# Calculated maximum shift of a host atom and defect formation energy for silicon vacancies

The table below lists the maximum shift of a host atom and defect formation energy of 12 silicon vacancies, calculated with PBEsol in GPAW 26.7.0.

```
crystal   crystal structure                                                defect  max. shift of a host atom (Å)  defect formation energy (eV)
Mg2Si          antifluorite                          Si vacancy, cell of 23 atoms                          0.035                          1.49
ZrSiTe               P4/nmm                          Si vacancy, cell of 23 atoms                          0.082                          2.56
SiGeO4               P2_1/c                          Si vacancy, cell of 35 atoms                          0.160                         14.65
Si                  diamond                          Si vacancy, cell of 31 atoms                          0.171                          3.71
SiC                    P3m1            Si vacancy (site 5 of 5), cell of 39 atoms                          0.315                          7.23
Si5Sn3                P-43m  Si vacancy (next to 1 Si and 3 Sn), cell of 31 atoms                          0.347                          2.14
Si2Ge                  P3m1            Si vacancy (site 8 of 8), cell of 47 atoms                          0.387                          2.29
Si3Ge                    Pm            Si vacancy (site 1 of 9), cell of 23 atoms                          0.416                          3.00
Si5Ge7                   R3            Si vacancy (site 5 of 5), cell of 23 atoms                          0.515                          2.48
Si2Ge3Sn              I-4m2                          Si vacancy, cell of 29 atoms                          0.607                          2.13
Si5Sn                P2_1/m            Si vacancy (site 1 of 5), cell of 23 atoms                          0.783                          2.14
Si7Ge5                   Cm            Si vacancy (site 7 of 7), cell of 23 atoms                          0.816                          2.83
```

The defect formation energy ranges from 1.49 eV for the Si vacancy in Mg2Si up to 14.65 eV for the Si vacancy in SiGeO4. In this table, the defect formation energy and the maximum shift of a host atom show no clear relation to each other. The defect energies are for neutral defects, with atoms exchanged with the pure elements.